For 11 crystals that contain magnesium, the minimum direct gaps were computed with VASP 6.6.1 using HSEsol. The values are collected in the table below. Geometries were taken from an earlier relaxation with PBE. Strictly speaking, the mean atomic mass is not an outcome of the calculations but a consequence of the composition given by the formula.

\begin{tabular}{lrr}
\hline
crystal & mean atomic mass (u) & minimum direct gap (eV) \\
\hline
MgF2 (fluorite) & 20.8 & 8.901 \\
MgH4Cl2O2 (C2/m) & 14.6 & 6.801 \\
MgTiO3 (R3c) & 24.0 & 5.198 \\
MgO (Pm-3n) & 20.2 & 4.348 \\
Mg4HfN4 (P-43m) & 36.9 & 3.773 \\
MgZn3O4 (Pm) & 35.6 & 2.832 \\
Mg2HfTiO6 (Fm-3m) & 37.1 & 2.449 \\
Mg2ZnTe2S (P3m1) & 66.9 & 1.375 \\
MgCuP (Pnma) & 39.6 & 1.363 \\
MgGeN2 (P3m1) & 31.2 & 1.225 \\
Mg2Cd2TeS3 (P3m1) & 62.2 & 1.050 \\
\hline
\end{tabular}

Within this set, MgF2 shows the largest minimum direct gap and Mg2Cd2TeS3 the smallest. A higher mean atomic mass generally goes along with a smaller minimum direct gap in this table. The tendency is not without exceptions. Thus Mg2HfTiO6 has a higher mean atomic mass than MgGeN2 (37.1 u against 31.2 u), yet its minimum direct gap is larger: 2.449 eV compared with 1.225 eV.